### Results for crystals that contain oxygen: band gaps

Below, the band gaps are listed for 9 crystals that contain oxygen. These values were obtained from calculations with LDA in CP2K 2026.2. The crystal structures had been relaxed with PBEsol before these calculations were made. The mean atomic mass in the table was not calculated but follows from the formula of each crystal.

| crystal | structure | band gap (eV) | mean atomic mass (u) |
|---|---|---|---|
| MnFeSO | R3m | 0.000 | 39.7 |
| CrAs2O6 | P-31m | 0.000 | 33.1 |
| YMg2PO2 | I4/mmm | 0.000 | 33.4 |
| AlFeBi2O6 | R-3 | 0.695 | 59.7 |
| AlAgO2 | R-3m | 1.485 | 41.7 |
| PbSbAsO6 | P312 | 1.851 | 55.5 |
| MgZnO2 | R-3m | 2.492 | 30.4 |
| LaAlO3 | cubic perovskite | 3.220 | 42.8 |
| YScO3 | R3c | 4.497 | 36.4 |

Within this table, the band gap gives no clear indication of the mean atomic mass.

These results say nothing about whether each crystal can be made, and some of the crystals exist only on paper.